### Results for the maximum zone-centre phonon frequency without LO shift, formation energy, volume per atom and minimum optical phonon frequency of crystals of four elements

For 7 crystals of four elements, the maximum zone-centre phonon frequency without LO shift, formation energy, volume per atom and minimum optical phonon frequency were computed at the SevenNet-0 level with SevenNet. The values are given in the table.

<table>
<tr><th>crystal</th><th>max. phonon at Γ, no LO shift (cm⁻¹)</th><th>formation energy (eV/atom)</th><th>volume per atom (Å³)</th><th>min. optical phonon at Γ (cm⁻¹)</th></tr>
<tr><td>KScHf2O6 (I-42m)</td><td>796.74</td><td>-3.178</td><td>12.79</td><td>-208.1</td></tr>
<tr><td>Al2InAsN4 (P-42m)</td><td>629.98</td><td>-0.439</td><td>12.90</td><td>116.6</td></tr>
<tr><td>AlGa3In2N6 (P3m1)</td><td>707.70</td><td>-0.405</td><td>12.93</td><td>56.1</td></tr>
<tr><td>LaLu2YO6 (R32)</td><td>629.02</td><td>-3.524</td><td>14.49</td><td>-169.1</td></tr>
<tr><td>SrLaInO4 (I4mm)</td><td>649.00</td><td>-2.530</td><td>15.71</td><td>-103.7</td></tr>
<tr><td>ZrAlCuAg (P4mm)</td><td>300.92</td><td>-0.206</td><td>16.70</td><td>104.0</td></tr>
<tr><td>CrAgTeSe (R3m)</td><td>209.93</td><td>-0.276</td><td>23.59</td><td>34.8</td></tr>
</table>

In general, a larger volume per atom went together with a lower maximum zone-centre phonon frequency without LO shift, although not in every case. Against this tendency, the volume per atom of AlGa3In2N6 (12.93 Å³) exceeded that of Al2InAsN4 (12.90 Å³), while the maximum zone-centre phonon frequency without LO shift of AlGa3In2N6, at 707.70 cm⁻¹, was higher than that of Al2InAsN4, at 629.98 cm⁻¹. The largest volume per atom in the table was found for CrAgTeSe, at 23.59 Å³, and the smallest for KScHf2O6, at 12.79 Å³.

The table reported imaginary phonon frequencies as negative numbers. Any such entry meant that the structure was not stable in the given form.